Here we gather the calculated change in volume per atom, substitution energy and distance to the site's neighbours of 8 point defects in crystals that contain antimony. Every value was obtained with r2SCAN using the unnamed plane-wave code.

| crystal | crystal structure | defect | change in volume (%) | substitution energy (eV) | mean distance to neighbours (Å) |
|---|---|---|---|---|---|
| GaAlSb2 | I-42d | B-doped, cell of 40 atoms | -2.277 | 1.922 | 2.359 |
| GaInSb2 | P3m1 | Zn-doped, cell of 36 atoms | -1.845 | 0.335 | 2.625 |
| Al2In5Sb3As4 | R3m | Zn-doped, cell of 42 atoms | -0.476 | 0.586 | 2.620 |
| K2GeSnSb2 | P3m1 | In-doped, cell of 48 atoms | -0.001 | 0.549 | 2.911 |
| Ga4SnSb2Te | I-42m | Bi-doped, cell of 32 atoms | 0.112 | 0.958 | 2.739 |
| Al2InSb3 | Cm | Ge-doped, cell of 24 atoms | 0.712 | 1.304 | 2.753 |
| Mg6GaSb | Pmm2 | Bi-doped, cell of 32 atoms | 0.945 | 0.287 | 3.188 |
| Sr3LiSbO6 | R-3c | Mn-doped, cell of 44 atoms | 1.532 | 3.033 | 2.284 |

On the whole, the substitution energy and the distance to the site's neighbours move in opposite directions: where the substitution energy is higher, the distance to the site's neighbours is mostly smaller, with some exceptions. Compare Ge-doped Al2InSb3 with Zn-doped GaInSb2: Ge-doped Al2InSb3 has the higher substitution energy, 1.304 eV against 0.335 eV, while its distance to the site's neighbours of 2.753 Å is larger than the 2.625 Å of Zn-doped GaInSb2. The two ends of the table in distance to the site's neighbours are Bi-doped Mg6GaSb, with 3.188 Å, and Mn-doped Sr3LiSbO6, with 2.284 Å, the former having the largest distance to the site's neighbours and the latter the smallest distance to the site's neighbours. The defect energies refer to neutral defects, with atoms exchanged with the pure elements.